Calculated distance to the site's neighbours and change in volume per atom of sulfur-doped crystals

The table below lists the distance to the site's neighbours and change in volume per atom of 9 sulfur-doped crystals. I calculated all values with SevenNet-0 in SevenNet.

| crystal | crystal structure | defect | mean distance to neighbours (Å) | change in volume (%) |
|---|---|---|---|---|
| Si3N4 | P6_3/m | S-doped, cell of 28 atoms | 2.12 | 4.728 |
| ScInN2 | R-3m | S-doped, cell of 28 atoms | 2.54 | 4.666 |
| Mn3O4 | I4_1/amd | S-doped, cell of 28 atoms | 2.28 | 3.166 |
| Sn3N4 | P31c | S-doped, cell of 28 atoms | 2.47 | 3.111 |
| LaCuO2 | R-3m | S-doped, cell of 32 atoms | 2.05 | 3.099 |
| NiF2 | rutile | S-doped, −0.8% biaxial strain in the (001) plane, cell of 24 atoms | 2.15 | 1.157 |
| BP | zinc blende | S-doped, cell of 54 atoms | 1.96 | 0.002 |
| Ca2AsH | P4/mmm | S-doped, cell of 32 atoms | 3.04 | -1.593 |
| Mg2TeSe | Pmn2_1 | S-doped, cell of 32 atoms | 2.50 | -2.431 |

Distance to the site's neighbours does not follow change in volume per atom here in any way I can make out. The largest change in volume per atom in the table belongs to S-doped Si3N4 (4.728 %), the smallest to S-doped Mg2TeSe (-2.431 %). The 3 crystals that contain nitrogen have a mean change in volume per atom of 4.168 %. For the others the mean is 0.567 %.